**The calculated formation energy and lattice parameter a of a set of crystals of space group I4_1md**

Using r2SCAN+rVV10 in the unnamed code, we calculated the formation energy and lattice parameter a of 9 crystals of space group I4_1md, and the results are collected in the table below. The mean atomic mass in the table is not a calculated result, but follows directly from each formula.

```
crystal  formation energy (eV/atom)  a (Å)  mean atomic mass (u)
LaInSb                       −0.741  4.333                 125.2
LaInBi                       −0.613  4.401                 154.2
LaInPb                       −0.509  4.531                 153.6
SiGeO4                       −2.408  6.065                  27.5
NiAsO4                       −1.250  6.212                  32.9
IrRuO4                       −1.119  6.317                  59.5
HfSiO4                       −3.205  6.377                  45.1
TaCrO4                       −2.880  6.564                  49.5
TiTaO4                       −3.196  6.650                  48.8
```

For formation energy, LaInPb sits at the upper end of the table with −0.509 eV/atom and HfSiO4 at the lower end with −3.205 eV/atom. On the whole, crystals with a higher formation energy have a smaller lattice parameter a, though the rule is not strict. The comparison of LaInPb with LaInSb goes against the trend. With −0.509 eV/atom to −0.741 eV/atom, LaInPb has the higher formation energy, but with 4.531 Å to 4.333 Å, its lattice parameter a is the larger of the two. If the table is split in two, the 3 crystals that contain indium average −0.621 eV/atom in formation energy, while the remaining ones average −2.343 eV/atom.